**Comparing electron affinity, band gap and ionisation energy in films with (11-20) faces**

The table below lists the electron affinity, band gap and ionisation energy of 7 films with (11-20) faces. All values were calculated with PBEsol in the unnamed code.

| crystal | crystal structure | film | electron affinity (eV) | band gap (eV) | ionisation energy (eV) |
|---|---|---|---|---|---|
| Al3InN4(11-20) | P3m1 | 6.4 Å | 3.98 | 1.5 | 5.5 |
| Si(11-20) | P6_3/mmc | 15.3 Å, H-capped | 3.69 | 0.8 | 4.5 |
| La2MgHfO6(11-20) | R-3 | 8.6 Å | 2.13 | 3.7 | 5.8 |
| MgZnHgTe3(11-20) | P3m1 | 11.2 Å | 3.97 | 1.2 | 5.2 |
| Mn3Cd2Te5(11-20) | R3m | 4.5 Å | 4.24 | 0.4 | 4.6 |
| InCuO2(11-20) | R-3m | 9.9 Å | 4.31 | 0.3 | 4.6 |
| Hg2TeSe(11-20) | P3m1 | 4.5 Å | 3.77 | 1.5 | 5.3 |

Among these crystals, the band gap is largest for La2MgHfO6(11-20), where it reaches 3.7 eV. It is smallest for InCuO2(11-20), at 0.3 eV. As a rule, crystals with a larger band gap also have a higher ionisation energy, though the rule does not hold in every case. Si(11-20) does not follow this pattern. Its band gap of 0.8 eV is larger than the 0.3 eV of InCuO2(11-20), yet its ionisation energy, 4.5 eV, is lower than that of InCuO2(11-20) (4.6 eV).